### Computed values for point defects in crystals that contain aluminium: change in volume per atom and distance to the site's neighbours

This table gives calculated values of the change in volume per atom and distance to the site's neighbours for 14 point defects in crystals that contain aluminium. The calculations were carried out with LDA in CP2K.

| crystal | crystal structure | defect | change in volume (%) | mean distance to neighbours (Å) |
|---|---|---|---|---|
| AlGa4As5 | I-4 | S-doped, cell of 30 atoms | 0.5 | 2.44 |
| ZnAl4CdO8 | F-43m | 12.5% Ge | 2.5 | 2.04 |
| Al2Ga2AsP3 | Amm2 | 25% Cd | 2.3 | 2.47 |
| Al2InAs3 | C222 | P-doped, cell of 24 atoms | −0.9 | 2.42 |
| AlGaO3 | Cm | 16.7% Sn | 4.0 | 2.12 |
| Al5GaSb6 | Cm | 5.56% Te | 0.4 | 2.73 |
| AlIn3As2P2 | Pmm2 | 8.33% Hg | −0.2 | 2.55 |
| ScAlInAs3 | P3m1 | 8.33% C | −3.6 | 2.37 |
| Al3Ga2As3P2 | Cm | 25% S | 0.1 | 2.42 |
| AlGa2N3 | Immm | 6.67% C | 0.9 | 2.07 |
| Zr2Al4C5 | R-3m | 8.33% Cd | 2.0 | 2.24 |
| Al5InSb6 | Pm | Ge-doped, cell of 24 atoms | −1.9 | 2.47 |
| AlGa4P5 | R3m | 25% Sn | 5.9 | 2.56 |
| AlBiO3 | R3c | Ga-doped, cell of 40 atoms | 1.3 | 1.97 |

In this set, Al5GaSb6 with 5.56% Te stands at the top in distance to the site's neighbours, with 2.73 Å, and Ga-doped AlBiO3 at the bottom, with 1.97 Å. No clear connection between the distance to the site's neighbours and the change in volume per atom can be seen among these crystals. If the table is divided into the 3 crystals that contain oxygen and the others, the mean distance to the site's neighbours of the two groups is 2.04 Å and 2.43 Å respectively. A similar distance to the site's neighbours does not guarantee a similar change in volume per atom. For AlIn3As2P2 with 8.33% Hg the two values are 2.55 Å and −0.2 %, and for AlGa4P5 with 25% Sn they are 2.56 Å and 5.9 %.